# Values of longitudinal speed of sound, lattice parameter a and Debye temperature in crystals of space group Fm-3m that contain molybdenum

Calculations with r2SCAN, run in VASP 6.6.1, provide the longitudinal speed of sound, lattice parameter a and Debye temperature of the 8 crystals of space group Fm-3m that contain molybdenum below.

| crystal | longitudinal speed of sound (km/s) | a (Å) | elastic Debye temperature (K) |
|---|---|---|---|
| Ba2TiMoO6 | 7.1 | 8.04 | 570 |
| VMo3 | 6.5 | 6.22 | 458 |
| Ba2WMoO6 | 6.1 | 8.15 | 473 |
| AlMo3 | 6.1 | 6.26 | 383 |
| WMo3 | 6.1 | 6.32 | 438 |
| Ba2MnMoO6 | 6.0 | 8.19 | 455 |
| V3Mo | 5.9 | 6.05 | 290 |
| W3Mo | 5.5 | 6.34 | 395 |

The table shows a tendency for the longitudinal speed of sound to be higher when the Debye temperature is higher. Ba2MnMoO6 runs against this trend. Its Debye temperature is higher than that of AlMo3 (455 K against 383 K), yet its longitudinal speed of sound is lower (6.0 km/s against 6.1 km/s). No crystal here exceeds Ba2TiMoO6 in longitudinal speed of sound (7.1 km/s), and none falls below W3Mo (5.5 km/s).